For this numerical experiment the work function and density of states near the Fermi level of 17 films that contain nitrogen were calculated with PBEsol, using VASP, and the results are collected in the following table.

```
crystal         crystal structure                   film  work function (eV)  DOS within 0.2 eV of the Fermi level (states/eV per atom)
Ca2N(11-20)                  R-3m                 10.7 Å                 2.4                                                      0.363
HfTiN2(010)                  C2/m                 13.9 Å                 3.1                                                      0.413
TiN(110)                rock salt                  7.4 Å                 3.1                                                      0.496
ZrTiN2(010)                  C2/m                  6.2 Å                 3.1                                                      0.471
Ti2VN3(001)                I4/mmm                 18.8 Å                 3.2                                                      0.524
ZrHfN(100)                 Pmn2_1                  8.1 Å                 3.2                                                      0.797
Ti2VMoN2(100)                Imm2                  4.0 Å                 3.6                                                      0.919
HfNb2CN2(001)                Immm                  4.7 Å                 3.7                                                      0.502
HfVN2(11-20)                P-6m2                  5.9 Å                 3.8                                                      0.711
Ti2Al2CN(010)                Imm2                  6.2 Å                 3.8                                                      0.627
Nb3CN2(100)                  C2/m                  9.4 Å                 3.9                                                      0.478
TaNb3N4(100)                 Imm2                  7.4 Å                 4.1                                                      0.487
TaNb2N3(010)                 Amm2                  8.8 Å                 4.3                                                      0.514
InBSbN(11-20)                 R3m                  7.2 Å                 4.5                                                      0.218
VW2CN2(010)                  Amm2                  5.7 Å                 4.5                                                      0.609
Ta2NbN3(10-10)              P-62m                  4.5 Å                 4.6                                                      0.970
Ag3NO3(010)                     –  9 Å, N at the surface                 5.5                                                      0.406
```

The work function spans a range from 2.4 eV for Ca2N(11-20) up to 5.5 eV for Ag3NO3(010). The values of density of states near the Fermi level give no useful indication of the work function within this set of crystals.

HfTiN2(010) and Ag3NO3(010) have nearly the same density of states near the Fermi level, 0.413 states/eV per atom and 0.406 states/eV per atom, but clearly different values of work function, namely 3.1 eV and 5.5 eV. Splitting the table into the 6 crystals that contain titanium and the rest, we obtain mean work function values of 3.3 eV and 4.0 eV, respectively.